For 10 crystals that contain gold, the density of states near the Fermi level and formation energy given below were calculated with LDA using VASP 6.6.1. Unlike the other columns, the mean atomic mass comes directly from the formula, not from the calculations.

| crystal | DOS within 0.2 eV of the Fermi level (states/eV per atom) | mean atomic mass (u) | formation energy (eV/atom) |
|---|---|---|---|
| Ni3Au (Cu3Au type) | 1.70 | 93 | 0.083 |
| AuPd3 (Pmm2) | 1.68 | 129 | 0.004 |
| Au2PtIr (P-6m2) | 1.25 | 195 | 0.253 |
| NiAu (P6/mmm) | 1.05 | 128 | 0.232 |
| Co3Au3Sn2 (R3m) | 0.97 | 126 | 0.136 |
| AuSn4 (Ccce) | 0.41 | 134 | -0.120 |
| AgAu3Pb4 (R3m) | 0.40 | 191 | -0.017 |
| Ca2Au2Pb (P4/mbm) | 0.40 | 136 | -0.747 |
| AlAu2Sn (P-6m2) | 0.27 | 135 | -0.281 |
| InAuSe2 (P3m1) | 0.19 | 117 | -0.191 |

The highest density of states near the Fermi level belongs to Ni3Au, at 1.70 states/eV per atom. The lowest belongs to InAuSe2, at 0.19 states/eV per atom. The formation energy and the density of states near the Fermi level tend to rise together: a higher formation energy usually means a higher density of states near the Fermi level. The tendency does not hold for Au2PtIr and Ni3Au. Although Au2PtIr has the higher formation energy, 0.253 eV/atom compared with 0.083 eV/atom, its density of states near the Fermi level of 1.25 states/eV per atom is lower than the 1.70 states/eV per atom of Ni3Au.